Below you'll find density and volume per atom for 7 crystals of space group R-3m. These are calculated values. I used VASP with PBE. The mean atomic mass isn't a calculated result. It follows from the formula.

```
crystal,density (g/cm³),volume per atom (Å³),mean atomic mass (u)
TaNb3F2,6.6,20.79,83
Mg3CdSe4,4.8,21.61,63
ZrWN2,11.3,11.09,76
CaZr3N2,4.6,20.61,57
B6Se,2.7,12.42,21
Cd3Br2,5.3,31.26,99
LiH2,0.7,6.80,3
```

Of all these crystals, Cd3Br2 has the largest volume per atom and LiH2 the smallest. The values are 31.26 Å³ and 6.80 Å³. There is a rough trend. A larger volume per atom mostly comes with a higher mean atomic mass. It doesn't hold for every pair. CaZr3N2 has a volume per atom of 20.61 Å³ and ZrWN2 one of 11.09 Å³. Still, the mean atomic mass of CaZr3N2 (57 u) is lower than that of ZrWN2 (76 u).